Films with (110) faces: calculated electron affinity, ionisation energy and band gap

The following table summarizes the electron affinity, ionisation energy and band gap calculated for 7 films with (110) faces, where every calculation used r2SCAN in VASP 6.6.1. Structural relaxation preceded these calculations and was done with LDA.

```
crystal       crystal structure                   film  electron affinity (eV)  ionisation energy (eV)  band gap (eV)
BP(110)                       –  8 Å, P at the surface                    5.11                    5.85           0.74
Pb5SeS4(110)             I4/mmm                 11.8 Å                    3.11                    4.39           1.28
ZnTe(110)           zinc blende                 10.6 Å                    3.26                    5.30           2.04
SrO(110)              rock salt                  3.6 Å                    0.99                    3.22           2.23
SiC(110)            zinc blende        9.2 Å, H-capped                    2.91                    5.31           2.40
LiSi2N3(110)             Cmc2_1                 13.7 Å                    1.56                    5.77           4.21
CsCl(110)             CsCl type                  8.4 Å                    0.45                    5.69           5.24
```

Of all entries, CsCl(110) shows the largest band gap, 5.24 eV, and BP(110) the smallest, 0.74 eV. In general, a larger band gap goes along with a smaller electron affinity in this set. Not all pairs follow the trend. For ZnTe(110), the band gap is larger than for Pb5SeS4(110) (2.04 eV against 1.28 eV), while the electron affinity of ZnTe(110) (3.26 eV) is larger than that of Pb5SeS4(110) (3.11 eV).